## Table of lattice parameters a for crystals of space group P4/mmm that contain sulfur

Here 6 crystals of space group P4/mmm that contain sulfur are listed with lattice parameters a. These values were calculated in VASP with PBE+U. Unlike the other columns, the mean atomic mass follows directly from the formula.

| crystal | mean atomic mass (u) | a (Å) |
|---|---|---|
| Gd8TeS3O8 | 80.49 | 3.88 |
| Ge2TeS | 76.23 | 4.08 |
| BaTiSO2 | 49.85 | 4.15 |
| Sn2TeS | 99.27 | 4.35 |
| Pb2TeS | 143.51 | 4.46 |
| Eu2TeS | 115.90 | 4.50 |

In most pairs of crystals, the one with the higher mean atomic mass also has the larger lattice parameter a. Compare Gd8TeS3O8 with BaTiSO2. The mean atomic mass of Gd8TeS3O8 is higher: 80.49 u against 49.85 u. The lattice parameter a of Gd8TeS3O8 is smaller: 3.88 Å against 4.15 Å. One element moves down its group in Ge2TeS 4.08 Å, Sn2TeS 4.35 Å, Pb2TeS 4.46 Å. The lattice parameter a climbs at every step. At 4.50 Å, Eu2TeS has the largest lattice parameter a in the table. At the other end stands Gd8TeS3O8, with 3.88 Å.